Bulk modulus, elastic constant C44 and formation energy across a set of crystals of space group P3m1

Calculated with PET-OMAD-S in UPET, the bulk modulus, elastic constant C44 and formation energy of 15 crystals of space group P3m1 are collected in the table below.

<table>
<tr><th>crystal</th><th>bulk modulus (GPa)</th><th>C44 (GPa)</th><th>formation energy (eV/atom)</th></tr>
<tr><td>Ti2NbCN2</td><td>263.6</td><td>192</td><td>-1.4713</td></tr>
<tr><td>Y3AlN4</td><td>106.6</td><td>67</td><td>-1.4653</td></tr>
<tr><td>ScCuS2</td><td>92.0</td><td>33</td><td>-1.3581</td></tr>
<tr><td>AlBPN</td><td>166.3</td><td>69</td><td>-0.8040</td></tr>
<tr><td>Zn3Be3Se5S</td><td>71.0</td><td>32</td><td>-0.7325</td></tr>
<tr><td>BaSrAlGa3</td><td>38.5</td><td>23</td><td>-0.4210</td></tr>
<tr><td>ZnHgSe2</td><td>55.0</td><td>18</td><td>-0.4068</td></tr>
<tr><td>ZnCd3Te4</td><td>41.6</td><td>13</td><td>-0.3702</td></tr>
<tr><td>Pb4TeSe2S</td><td>35.1</td><td>9</td><td>-0.3348</td></tr>
<tr><td>Zn2CdHgTe4</td><td>43.8</td><td>15</td><td>-0.3085</td></tr>
<tr><td>HgZnTe2</td><td>43.2</td><td>14</td><td>-0.2473</td></tr>
<tr><td>GaIn2As3</td><td>55.4</td><td>24</td><td>-0.2113</td></tr>
<tr><td>AlGa2BAs4</td><td>75.2</td><td>37</td><td>-0.1083</td></tr>
<tr><td>GaIn5Sb6</td><td>41.9</td><td>17</td><td>-0.0690</td></tr>
<tr><td>GaBAs2</td><td>89.0</td><td>44</td><td>0.0363</td></tr>
</table>

At 192 GPa, the elastic constant C44 of Ti2NbCN2 is the highest in the set. That of Pb4TeSe2S, 9 GPa, is the lowest. Taken over the whole table, a higher bulk modulus is mostly found together with a higher elastic constant C44. With an elastic constant C44 of 23 GPa, BaSrAlGa3 exceeds Zn2CdHgTe4 (15 GPa) in this respect, yet the bulk modulus of BaSrAlGa3, 38.5 GPa, is lower than that of Zn2CdHgTe4, 43.8 GPa. The 3 crystals that contain nitrogen have a mean elastic constant C44 of 109 GPa, the others one of 23 GPa.

Calculations of this kind do not show whether all of these crystals can be made, and some exist only on paper.